**Calculated formation energy and volume per atom of crystals of space group I4mm that contain oxygen**

The table below lists the formation energy and volume per atom of 13 crystals of space group I4mm that contain oxygen. All values were calculated with r2SCAN in VASP.

| crystal | formation energy (eV/atom) | volume per atom (Å³) |
|---|---|---|
| Sr4Cu4Se2SOF4 | −2.252 | 16.82 |
| VMoO5 | −2.173 | 16.36 |
| Ba3HfSnO7 | −3.108 | 15.61 |
| CeCuPbO4 | −2.107 | 14.51 |
| Sr3ZrRuO7 | −2.864 | 14.13 |
| BaCaTiO4 | −3.271 | 14.12 |
| ReW3O12 | −2.125 | 13.79 |
| RbKNb2O6 | −2.784 | 13.37 |
| BaTi2PbO6 | −2.999 | 12.97 |
| CeCdCuO4 | −2.041 | 12.54 |
| SrTi2PbO6 | −3.035 | 12.28 |
| LaMgScO4 | −3.299 | 12.26 |
| CdCu2GeO4 | −0.838 | 12.22 |

In this table, the formation energy and the volume per atom show no clear relation. The volume per atom ranges from 12.22 Å³ for CdCu2GeO4 to 16.82 Å³ for Sr4Cu4Se2SOF4.